### A table of minimum optical phonon frequency and Young's modulus for crystals of space group Cm

We calculated the minimum optical phonon frequency and Young's modulus of 12 crystals of space group Cm with PET-MAD-S 1.6, using UPET. The table shows the results.

| crystal | min. optical phonon at Γ (cm⁻¹) | Young's modulus (GPa) |
|---|---|---|
| Zn4HgSe2S3 | 21.47 | 71 |
| Cd6Te3SeS2 | 26.81 | 35 |
| Cd6Te5Se | 27.77 | 35 |
| AlGa3In2Sb6 | 38.76 | 65 |
| LaAl2GaSb4 | 41.04 | 54 |
| AlIn5As2P4 | 43.87 | 78 |
| Mg10TeSe8S | 46.08 | 47 |
| Ga6Sb5As | 49.13 | 78 |
| Mg4TeS3 | 61.04 | 48 |
| Al2GaSb2As | 65.31 | 80 |
| AlGaIn4N6 | 77.23 | 190 |
| TaW2SiGe5 | 135.45 | 322 |

As a tendency, the Young's modulus increases with the minimum optical phonon frequency, so crystals with a higher minimum optical phonon frequency mostly show a higher Young's modulus. The tendency does not hold for Mg10TeSe8S and Zn4HgSe2S3. Although the minimum optical phonon frequency of Mg10TeSe8S is higher (46.08 cm⁻¹ against 21.47 cm⁻¹), its Young's modulus is lower (47 GPa against 71 GPa). The minimum optical phonon frequency ranges from 21.47 cm⁻¹ for Zn4HgSe2S3 to 135.45 cm⁻¹ for TaW2SiGe5. On average, the minimum optical phonon frequency is 30.53 cm⁻¹ for the 4 crystals that contain selenium and 63.98 cm⁻¹ for the rest.

The results say nothing about whether each crystal can be made. Some of them have been described only on paper.